### Computed minimum direct gaps of selected crystals of two elements

The table lists the minimum direct gaps of 15 crystals of two elements, calculated with HSE06@PBE in GPAW 26.7.0. All structures used here had first been relaxed with r2SCAN+D3(BJ). The mean atomic mass was not calculated with the method above. It follows from the chemical formula.

```
crystal          mean atomic mass (u)  minimum direct gap (eV)
HgI (I4/mmm)                   163.75                      2.6
Bi2Te3 (R-3m)                  160.15                      0.8
AuBr (P4_2/ncm)                138.44                      2.5
IrBr3 (C2/m)                   107.98                      2.8
InSe (R3m)                      96.90                      1.0
CdBr2 (R-3m)                    90.74                      4.1
GaSe (R3m)                      74.35                      1.7
Se3Cl2 (P2_1/c)                 61.56                      2.4
AlSe (P6_3mc)                   52.98                      2.9
ZrCl4 (P2/c)                    46.60                      5.2
HBr (Cmc2_1)                    40.46                      5.9
HBr (I4mm)                      40.46                      5.4
ZrF4 (Ccce)                     33.44                      8.4
H2O (C222_1)                     6.00                      7.4
H2O (P4_2nm)                     6.00                      7.7
```

Among these crystals, the minimum direct gap is largest for ZrF4 (8.4 eV) and smallest for Bi2Te3 (0.8 eV). Crystals with a larger minimum direct gap mostly have a lower mean atomic mass. An exception is HgI, whose minimum direct gap of 2.6 eV is larger than that of InSe (1.0 eV), while its mean atomic mass, 163.75 u, is higher than that of InSe, 96.90 u. Grouping the crystals shows that the 4 which contain hydrogen reach a mean minimum direct gap of 6.6 eV, against 3.1 eV for the others.